Consider the following 16 crystals that contain platinum. Their bulk modulus and maximum zone-centre phonon frequency without LO shift were calculated using MACE at the MACE-MPA-0 level, and the results are given in the table.

```
crystal,bulk modulus (GPa),"max. phonon at Γ, no LO shift (cm⁻¹)"
LiPt3 (Cu3Au type),171.95,332
Ti2CuPt (P4mm),152.27,278
Fe9Ni2Pt (P4/mmm),191.81,256
Fe2CoPt (P4mm),196.96,253
MnCoNiPt (Pmmm),197.97,245
MnFeNi3Pt3 (P4mm),209.66,243
Cu2PtRh (P3m1),178.58,233
MnFePt2 (Pmmm),193.05,229
FeCoNiPt (Pmmm),206.18,227
Fe9PtSn2 (Cmmm),147.00,225
PtRu7 (P-6m2),330.03,223
Cu9Pt2Rh (P4/mmm),149.43,220
MnCo4Pd2Pt (Pmmm),173.51,216
NiPt (P4/mmm),223.29,215
Pt3Te2Se4 (C2/m),47.46,196
InPt3 (Cu3Au type),188.85,162
```

The bulk modulus does not follow the maximum zone-centre phonon frequency without LO shift in any obvious way here.